## Calculated band gaps of crystals that contain boron

This table gathers calculated values of band gaps for 12 crystals that contain boron. The calculations used HSE06+D3(BJ) and were run in VASP. All structures had been relaxed with PBE before these calculations. Unlike the other columns, the mean atomic mass follows from the composition. Not all of these crystals are known to be makeable, since calculations of this kind cannot show that, and some exist only on paper.

```
crystal,structure,band gap (eV),mean atomic mass (u)
BAs,NiAs type,0.00,43
GaBBi2,P3m1,0.00,125
InBSbAs,Pmm2,0.00,81
BAs,rock salt,0.00,43
In2BAs2P,I-4m2,0.51,70
B4Sb2AsP,Pm,1.14,49
BAs,wurtzite,1.82,43
BAs,zinc blende,1.87,43
AlB3N4,R3m,4.23,14
AlB2N3,Cmc2_1,5.53,15
LaBO3,P2_1/m,6.26,40
KBH4,F-43m,7.48,9
```

As a general tendency, the band gap is smaller in crystals whose mean atomic mass is higher. In2BAs2P and BAs (NiAs type) go against this trend: In2BAs2P has the higher mean atomic mass of the two (70 u against 43 u), yet its band gap is larger (0.51 eV against 0.00 eV). For the 7 crystals that contain arsenic, the band gap averages 0.76 eV. The other crystals average 4.70 eV.